Computed outward shift of the neighbours, maximum shift of a host atom and defect formation energy for a set of point defects in crystals that contain arsenic

Calculated values of outward shift of the neighbours, maximum shift of a host atom and defect formation energy are reported here for 13 point defects in crystals that contain arsenic. They were obtained with UPET at the PET-OMAD-S level.

| crystal | crystal structure | defect | mean outward shift of neighbours (Å) | max. shift of a host atom (Å) | defect formation energy (eV) |
|---|---|---|---|---|---|
| AlIn2As2N | Imm2 | Al vacancy, cell of 29 atoms | 0.681 | 0.68 | 2.6 |
| Mg4PbAs2P2 | P4/mmm | Pb-on-As antisite (8-fold site), cell of 36 atoms | 0.100 | 0.71 | 1.8 |
| Ga2InSbAs2 | P3m1 | Sb-on-In antisite, cell of 24 atoms | 0.079 | 0.10 | 1.4 |
| TaSiAs | P4/nmm | As-on-Si antisite, cell of 24 atoms | 0.032 | 0.05 | 0.7 |
| AlGa4As5 | I-4 | Al-on-Ga antisite, cell of 30 atoms | 0.002 | 0.00 | −0.2 |
| Ga5SbAs4 | Cm | Ga-on-As antisite (site 2 of 4), cell of 30 atoms | −0.038 | 0.06 | 1.7 |
| TiAs | P6_3/mmc | Ti vacancy, cell of 31 atoms | −0.088 | 0.14 | 0.5 |
| RbCd4As3 | R-3m | Cd vacancy (3-fold site), cell of 31 atoms | −0.100 | 0.31 | 1.9 |
| KZn4As3 | P4/mmm | Zn-on-As antisite (8-fold site), cell of 32 atoms | −0.135 | 0.15 | 1.1 |
| Ga3InAs4 | Amm2 | As vacancy (next to 3 Ga and 1 In), cell of 31 atoms | −0.195 | 0.95 | 2.3 |
| Al5Sb2As2P | Cm | Al vacancy (next to 1 As, 1 P and 2 Sb), cell of 29 atoms | −0.301 | 0.45 | 2.8 |
| Ga2In2As3P | P3m1 | In vacancy (next to 4 As), cell of 31 atoms | −0.397 | 0.43 | 2.7 |
| Ga2SbAs | R3m | As vacancy, cell of 27 atoms | −0.647 | 2.59 | 2.4 |

Across the table, the maximum shift of a host atom is largest for the As vacancy in Ga2SbAs (2.59 Å) and smallest for the Al-on-Ga antisite in AlGa4As5 (0.00 Å). In most cases, a crystal whose maximum shift of a host atom is larger also has a defect formation energy that is higher.

The trend does not hold for the Pb-on-As antisite in Mg4PbAs2P2 and the In vacancy in Ga2In2As3P. The maximum shift of a host atom is larger for the Pb-on-As antisite in Mg4PbAs2P2 (0.71 Å) than for the In vacancy in Ga2In2As3P (0.43 Å), but the defect formation energy of the Pb-on-As antisite in Mg4PbAs2P2, 1.8 eV, is lower than the 2.7 eV of the In vacancy in Ga2In2As3P. The same departure from the trend is seen for the As vacancy in Ga3InAs4 and the Al vacancy in Al5Sb2As2P: the maximum shift of a host atom is larger for the As vacancy in Ga3InAs4 (0.95 Å) than for the Al vacancy in Al5Sb2As2P (0.45 Å), but the defect formation energy of the As vacancy in Ga3InAs4 (2.3 eV) is lower than that of the Al vacancy in Al5Sb2As2P (2.8 eV).

The defect energies correspond to neutral defects, referenced to the pure elements for any atoms added or removed.